For 11 gallium-doped crystals that contain oxygen we calculated the change in volume per atom and distance to the site's neighbours with SevenNet-l3i5 in SevenNet, and the table collects the results.

```
crystal    crystal structure                                                                 defect  change in volume (%)  mean distance to neighbours (Å)
Zn2CdO3               Cmc2_1                                             Ga-doped, cell of 24 atoms                  0.14                            1.913
Al2O3                   R-3c                                             Ga-doped, cell of 40 atoms                  0.93                            2.001
Mg2SiO4                P-3m1                                             Ga-doped, cell of 42 atoms                  1.05                            1.876
ZnIn4CdO8              F-43m                                             Ga-doped, cell of 28 atoms                 -2.30                            2.070
Mg2GeSnO6                 R3                                             Ga-doped, cell of 40 atoms                  0.77                            2.039
Al3InO6                   R3                                             Ga-doped, cell of 40 atoms                  0.72                            2.018
MgZn2O3                 P3m1                                             Ga-doped, cell of 36 atoms                  0.24                            1.906
ZnCd3O4                P-43m                                             Ga-doped, cell of 32 atoms                 -0.19                            1.899
MgZnO2                    Cm  Ga-doped, −1.5% biaxial strain in the (10-10) plane, cell of 36 atoms                  0.03                            1.888
HfTiPb2O6               P4mm                                             Ga-doped, cell of 30 atoms                  0.17                            2.588
Hf2SiSnO8              I-4m2                                             Ga-doped, cell of 48 atoms                 -1.12                            1.831
```

Knowing the distance to the site's neighbours of a crystal here doesn't let you guess its change in volume per atom. There is no clear pattern between them. The change in volume per atom is largest for Ga-doped Mg2SiO4 (1.05 %) and smallest for Ga-doped ZnIn4CdO8 (-2.30 %).